**Volume per atom, lattice parameter c and formation energy for a set of crystals of space group C2/c that contain boron**

We calculated the volume per atom, lattice parameter c and formation energy of 7 crystals of space group C2/c that contain boron. The method was PET-OMat-S, and the program was UPET. The results fill the table below. The mean atomic mass is not a calculated result. It follows directly from each formula.

| crystal | volume per atom (Å³) | c (Å) | formation energy (eV/atom) | mean atomic mass (u) |
|---|---|---|---|---|
| Pt4B3 | 12.3 | 9.391 | -0.0862 | 116 |
| Ni4B3 | 8.5 | 7.752 | -0.2682 | 38 |
| Co4B3 | 8.3 | 7.602 | -0.2744 | 38 |
| Fe4B3 | 8.6 | 7.619 | -0.3140 | 37 |
| Na3BSe3 | 24.4 | 8.844 | -0.7989 | 45 |
| Na3BSeS2 | 22.6 | 8.608 | -0.9093 | 32 |
| Na3BS3 | 21.2 | 8.442 | -0.9657 | 25 |

As a rule, the volume per atom goes up with the lattice parameter c. It is a tendency, not a law. Not every crystal fits. Pt4B3 has a larger lattice parameter c than Na3BSeS2, 9.391 Å against 8.608 Å. Yet its volume per atom is smaller, 12.3 Å³ against 22.6 Å³. At the top for volume per atom stands Na3BSe3, with 24.4 Å³. At the bottom stands Co4B3, with 8.3 Å³. Group the crystals by whether they contain sodium. The 3 that do have a mean volume per atom of 22.7 Å³. The others have 9.4 Å³.